# Calculated change in volume per atom and distance to the site's neighbours of point defects in crystals that contain phosphorus

The table summarizes r2SCAN+rVV10 results from the unnamed code for the change in volume per atom and distance to the site's neighbours of 9 point defects in crystals that contain phosphorus.

```
crystal,crystal structure,defect,change in volume (%),mean distance to neighbours (Å)
ThNi2P2,P4/nmm,25% Ba,2.462,3.178
CaP,P-62m,"Te-doped, cell of 36 atoms",2.005,2.738
Cr2WP3,P-6m2,"Pb-doped, cell of 24 atoms",7.328,2.610
MoP,WC type,"In-doped, cell of 36 atoms",2.058,2.594
ZrP2S6,P4_2/m,"Pb-doped, cell of 36 atoms",5.383,2.580
Al4Ga2P3N3,P3m1,"Te-doped, cell of 48 atoms",1.896,2.548
ZnGeP2,I-42d,"Si-doped, cell of 32 atoms",0.415,2.373
RhP2,P2_1/c,"Ni-doped, cell of 36 atoms",-0.520,2.309
AlGaPN,P3m1,"25% O, +0.8% biaxial strain in the (0001) plane",-0.038,2.080
```

Broadly, crystals with a larger distance to the site's neighbours also tend to have a larger change in volume per atom. Not every crystal follows this pattern. Compare Te-doped CaP and Pb-doped ZrP2S6, whose distance to the site's neighbours values are 2.738 Å and 2.580 Å, respectively. Although the distance to the site's neighbours of Te-doped CaP is larger, its change in volume per atom (2.005 %) is smaller than that of Pb-doped ZrP2S6 (5.383 %). With a distance to the site's neighbours of 2.594 Å for In-doped MoP and 2.580 Å for Pb-doped ZrP2S6, the two are almost alike in this respect, but their change in volume per atom is quite different: 2.058 % against 5.383 %.